Listed below are 7 point defects in crystals that contain tin together with their maximum shift of a host atom and outward shift of the neighbours. These values were obtained from calculations with PET-OMat-S performed in UPET.

| crystal | crystal structure | defect | max. shift of a host atom (Å) | mean outward shift of neighbours (Å) |
|---|---|---|---|---|
| Mg2SnPbSe4 | Pmm2 | Se vacancy (site 2 of 4), cell of 31 atoms | 0.37 | -0.043 |
| Ge3Sn | P3m1 | Ge vacancy (site 3 of 6), cell of 31 atoms | 0.50 | -0.459 |
| SiGeSn2 | P3m1 | Sn-on-Ge antisite (next to 1 Si and 3 Sn), cell of 32 atoms | 0.16 | 0.121 |
| Si2Ge3Sn | P3m1 | Si-on-Ge antisite (site 4 of 6), cell of 48 atoms | 0.05 | -0.042 |
| Si5Sn | P3m1 | Si vacancy (site 5 of 5), cell of 23 atoms | 1.73 | -0.551 |
| SiGe3Sn2 | P3m1 | Sn vacancy (site 2 of 4), cell of 35 atoms | 2.78 | -0.832 |
| Ba2ZrSnO6 | I4/m | Ba vacancy, cell of 29 atoms | 0.09 | 0.061 |

Of the crystals in the table, the Sn vacancy in SiGe3Sn2 had the largest maximum shift of a host atom, at 2.78 Å, and the Si-on-Ge antisite in Si2Ge3Sn the smallest, at 0.05 Å. A tendency was apparent for the outward shift of the neighbours to be smaller in crystals whose maximum shift of a host atom was larger. An exception to this tendency was the Sn-on-Ge antisite in SiGeSn2: its maximum shift of a host atom was larger than that of the Si-on-Ge antisite in Si2Ge3Sn (0.16 Å against 0.05 Å), yet its outward shift of the neighbours was larger (0.121 Å against -0.042 Å).